### Films with (10-10) faces: ionisation energy, minimum direct gap, surface energy and mean nearest-neighbour distance

Below are ionisation energy, minimum direct gap, surface energy and mean nearest-neighbour distance of 12 films with (10-10) faces. All values come from LDA calculations in VASP.

| crystal | crystal structure | film | ionisation energy (eV) | minimum direct gap (eV) | surface energy (J/m²) | mean nearest-neighbour distance (Å) |
|---|---|---|---|---|---|---|
| K2BrCl(10-10) | R-3m | 7.6 Å | 5.199 | 2.58 | 0.410 | 2.9419 |
| InSb(10-10) | wurtzite | 7.9 Å | 4.753 | 0.71 | 0.436 | 2.7641 |
| CdTe(10-10) | wurtzite | 11.8 Å | 5.390 | 1.19 | 0.314 | 2.7400 |
| MgTe(10-10) | wurtzite | 7.9 Å | 6.025 | 2.47 | 0.382 | 2.6968 |
| Al5InSb6(10-10) | P31m | 13.1 Å | 5.097 | 1.26 | 0.630 | 2.6480 |
| AlInS3(10-10) | P6_3/mmc | 10.2 Å | 5.936 | 0.95 | 0.489 | 2.3758 |
| MgS(10-10) | P6_3mc | 10.3 Å | 6.256 | 2.48 | 0.786 | 2.3617 |
| GaP(10-10) | wurtzite | 9.9 Å | 5.368 | 1.37 | 0.855 | 2.2937 |
| Mg2ZnO3(10-10) | P-3m1 | 5.1 Å | 6.063 | 1.93 | 2.003 | 1.8830 |
| Al2GaInO6(10-10) | P-3m1 | 8.2 Å | 6.285 | 1.83 | 1.325 | 1.8690 |
| AlN(10-10) | wurtzite | 21.4 Å | 5.890 | 2.95 | 2.494 | 1.8549 |
| SiO2(10-10) | R32 | 4.6 Å | 7.412 | 3.57 | 1.209 | 1.6037 |

The mean nearest-neighbour distance ranges from 1.6037 Å for SiO2(10-10) to 2.9419 Å for K2BrCl(10-10). In most cases, the mean nearest-neighbour distance decreases as the surface energy increases.

Against this tendency, K2BrCl(10-10) has a higher surface energy than CdTe(10-10) (0.410 J/m² against 0.314 J/m²) and still a larger mean nearest-neighbour distance (2.9419 Å against 2.7400 Å). The surface energy is higher for InSb(10-10) (0.436 J/m²) than for MgTe(10-10) (0.382 J/m²), but the mean nearest-neighbour distance is larger for InSb(10-10) (2.7641 Å) than for MgTe(10-10) (2.6968 Å), so this pair is another exception.